## Results for crystals of space group P3m1: Fermi velocity and density of states near the Fermi level

For 8 crystals of space group P3m1, the Fermi velocity and density of states near the Fermi level were calculated in GPAW with PBEsol+D3(BJ), and the table collects the results. All structures had first been relaxed with PBE+D3(BJ). The mean atomic mass needed no calculation beyond the formula.

| crystal | mean Fermi velocity (×10⁵ m/s) | DOS within 0.2 eV of the Fermi level (states/eV per atom) | mean atomic mass (u) |
|---|---|---|---|
| AuBiNF | 5.605 | 0.44 | 109.74 |
| AgBiNF | 4.828 | 0.51 | 87.46 |
| AuAsPF | 3.693 | 0.60 | 80.47 |
| CuBiNF | 4.059 | 0.63 | 76.38 |
| AuSbPF | 4.966 | 0.53 | 92.18 |
| AuBiPF | 5.347 | 0.50 | 113.98 |
| InBiNF | 10.508 | 0.18 | 89.20 |
| SnTeSe | 7.314 | 0.51 | 108.43 |

As a tendency, crystals with a higher Fermi velocity showed a lower density of states near the Fermi level. This did not hold for SnTeSe and AuBiPF. SnTeSe had a higher Fermi velocity (7.314 ×10⁵ m/s, against 5.347 ×10⁵ m/s for AuBiPF), and yet its density of states near the Fermi level was higher: 0.51 states/eV per atom against 0.50 states/eV per atom.